For 8 crystals of space group P-6m2 that contain tin, the table gives the volume per atom and density as calculated with LDA. The calculations were run in VASP 6.6.1. The mean atomic mass follows from the formula of each crystal, so it is known before any calculation is run. LDA usually gives volumes slightly smaller than measured, and so densities slightly too high.

```
crystal    mean atomic mass (u)  volume per atom (Å³)  density (g/cm³)
Ti4ZnSnN2                    50                13.061              6.4
AlAu2Sn                     135                19.877             11.3
SiSn                         73                26.588              4.6
Cu2AuSn                     111                16.703             11.0
In2CdSnO6                    56                13.379              6.9
AlAg2Sn                      90                19.786              7.6
AlCu2Sn                      68                16.131              7.0
NiCu2Sn                      76                14.956              8.5
```

As a general tendency, the volume per atom and the mean atomic mass rise together: crystals whose volume per atom is larger usually have a higher mean atomic mass. This does not hold for SiSn and Cu2AuSn. Although SiSn has the larger volume per atom of the two (26.588 Å³ against 16.703 Å³), its mean atomic mass is lower, at 73 u against 111 u. For AlAu2Sn the volume per atom is 19.877 Å³, and for AlAg2Sn it is 19.786 Å³, which is almost the same. The mean atomic mass, on the other hand, is 135 u for AlAu2Sn and 90 u for AlAg2Sn.